# Calculated layer spacing and mean nearest-neighbour distance of sheets that contain nickel

For 6 sheets that contain nickel we have calculated the layer spacing and mean nearest-neighbour distance with MACE-MPA-0+D3(BJ), using MACE, and the results are collected in the following table.

| crystal | form | layer spacing (Å) | mean nearest-neighbour distance (Å) |
|---|---|---|---|
| TiNiCl6 | 2 layers | 5.74 | 2.357 |
| NiBrCl | parallel, Cl over Ni | 6.12 | 2.445 |
| NiBr2 | 2 layers | 6.19 | 2.531 |
| NiICl | 3 layers | 6.27 | 2.530 |
| NiI2 | 4 layers | 6.49 | 2.702 |
| Ga2NiS4 | 2 layers | 11.92 | 2.281 |

One looks in vain here for a clear link between the mean nearest-neighbour distance and the layer spacing. The largest mean nearest-neighbour distance in the table belongs to NiI2 (2.702 Å), the smallest to Ga2NiS4 (2.281 Å).